# Distance to the site's neighbours, change in volume per atom and density of states near the Fermi level across point defects in crystals that contain tantalum

Using VASP 6.6.1 with PBEsol, the distance to the site's neighbours, change in volume per atom and density of states near the Fermi level were calculated for 12 point defects in crystals that contain tantalum, and the results are collected below.

```
crystal     crystal structure                                          defect  mean distance to neighbours (Å)  change in volume (%)  DOS within 0.4 eV of the Fermi level (states/eV per atom)
TaWMo2Si8                Pmmm                                        6.25% In                            2.719                 2.764                                                      0.257
TaCrO4                   Cmmm                       W-doped, cell of 24 atoms                            1.964                -0.669                                                      0.196
Ta3Nb3V2N8               P3m1                                         4.17% B                            2.223                 0.577                                                      0.225
HfTa2C3                 P-3m1                       B-doped, cell of 24 atoms                            2.279                 0.763                                                      0.274
TaCo2             cubic Laves                      Pt-doped, cell of 24 atoms                            2.444                 2.103                                                      1.371
TaWCN                    Pmm2  12.5% O, −2% biaxial strain in the (001) plane                            2.204                -0.016                                                      0.087
Ta3W3N4                  P4mm                                         12.5% O                            2.211                 0.215                                                      0.304
Ta                        bcc                       V-doped, cell of 32 atoms                            2.786                -0.745                                                      1.278
Ta3MoS6                    R3                                         8.33% W                            2.438                -0.513                                                      0.519
ZrTa5C6                 P-3m1                                         16.7% B                            2.265                 1.383                                                      0.308
Ti2TaSiC2                P3m1                                        16.7% Ga                            2.719                 0.615                                                      0.344
TaSiC2                   P3m1                      In-doped, cell of 36 atoms                            2.215                 0.670                                                      0.306
```

Distance to the site's neighbours and density of states near the Fermi level broadly go together in this set, with a larger distance to the site's neighbours usually matched by a higher density of states near the Fermi level. TaWMo2Si8 with 6.25% In and ZrTa5C6 with 16.7% B run against this tendency. The distance to the site's neighbours of TaWMo2Si8 with 6.25% In is larger (2.719 Å against 2.265 Å), yet its density of states near the Fermi level is lower (0.257 states/eV per atom against 0.308 states/eV per atom). The highest density of states near the Fermi level in the table belongs to Pt-doped TaCo2 (1.371 states/eV per atom). The lowest belongs to TaWCN with 12.5% O (0.087 states/eV per atom). With distance to the site's neighbours values of 2.444 Å and 2.438 Å, Pt-doped TaCo2 and Ta3MoS6 with 8.33% W are close in this respect. Their density of states near the Fermi level, however, is 1.371 states/eV per atom and 0.519 states/eV per atom respectively.